This section reports calculated substitution energy and density of states near the Fermi level for 12 point defects in crystals that contain germanium. All values were obtained with PBE as implemented in VASP 6.6.1.

| crystal | crystal structure | defect | substitution energy (eV) | DOS within 0.4 eV of the Fermi level (states/eV per atom) |
|---|---|---|---|---|
| Ni3PtSi2Ge2 | Amm2 | Al-doped, cell of 32 atoms | 1.719 | 0.36 |
| W3MoSi7Ge | Amm2 | Hf-doped, cell of 24 atoms | 0.213 | 0.22 |
| Pd2SiGe | Pmc2_1 | Al-doped, cell of 32 atoms | -0.694 | 0.28 |
| Si5GeSnC5 | P3m1 | Al-doped, cell of 48 atoms | -0.530 | 0.10 |
| Si2Ge3Sn | P3m1 | Al-doped, cell of 24 atoms | -0.343 | 0.10 |
| WMo3Si4Ge4 | P4mm | As-doped, cell of 24 atoms | 0.803 | 0.22 |
| Si2GeC | R3m | As-doped, cell of 28 atoms | -0.062 | 0.23 |
| CaBe2Ge2 | P4/nmm | Ni-doped, cell of 30 atoms | -0.468 | 0.23 |
| SiGeSn2 | R3m | Ga-doped, cell of 28 atoms | -0.359 | 0.20 |
| Si3GeC2 | I-4m2 | Bi-doped, cell of 30 atoms | 3.596 | 0.24 |
| Ge5Sn | P3m1 | In-doped, cell of 24 atoms | 0.272 | 0.12 |
| MoSiGe | I4mm | W-doped, cell of 27 atoms | 0.547 | 0.19 |

Of the crystals in the table, Bi-doped Si3GeC2 has the highest substitution energy at 3.596 eV, and Al-doped Pd2SiGe the lowest at -0.694 eV. Sorting the crystals by substitution energy does not bring out any consistent trend in the density of states near the Fermi level.

The defects considered are neutral. Their energies are given relative to the pure elements, with which atoms are exchanged.